Crystals of space group Immm that contain tellurium: maximum zone-centre phonon frequency without LO shift, minimum optical phonon frequency and lattice parameter a

The following table gives maximum zone-centre phonon frequency without LO shift, minimum optical phonon frequency and lattice parameter a for 8 crystals of space group Immm that contain tellurium. The values were obtained from MACE-MPA-0 calculations performed with MACE. The values of mean atomic mass derive from the composition, not from the calculations.

\begin{tabular}{lrrrr}
\hline
crystal & max. phonon at Γ, no LO shift (cm⁻¹) & min. optical phonon at Γ (cm⁻¹) & mean atomic mass (u) & a (Å) \\
\hline
BiSbTe3 & 130.38 & 10.05 & 142.7 & 4.36 \\
Sc2TeS2 & 274.59 & 48.33 & 56.3 & 3.91 \\
HgPb2Te3 & 95.78 & -30.24 & 166.3 & 4.53 \\
Rb2NiTe2 & 223.25 & 44.04 & 97.0 & 3.87 \\
Ge2SnTeSe2 & 148.06 & -93.61 & 91.6 & 4.15 \\
Hf2TeN2 & 542.62 & 28.59 & 102.5 & 3.72 \\
GaIn2Te3 & 101.76 & 25.75 & 113.7 & 4.36 \\
SnPb2TeSe2 & 120.92 & -35.93 & 136.4 & 4.44 \\
\hline
\end{tabular}

Lattice parameter a and maximum zone-centre phonon frequency without LO shift broadly run against each other in this set, with a larger lattice parameter a usually matched by a lower maximum zone-centre phonon frequency without LO shift. Sc2TeS2 and Rb2NiTe2 run against this tendency. The lattice parameter a of Sc2TeS2 is larger (3.91 Å against 3.87 Å), yet its maximum zone-centre phonon frequency without LO shift is higher (274.59 cm⁻¹ against 223.25 cm⁻¹). The lattice parameter a ranges from 3.72 Å for Hf2TeN2 to 4.53 Å for HgPb2Te3.

Negative entries in the phonon frequency table represent imaginary frequencies, and a structure that shows them is not stable in the form given.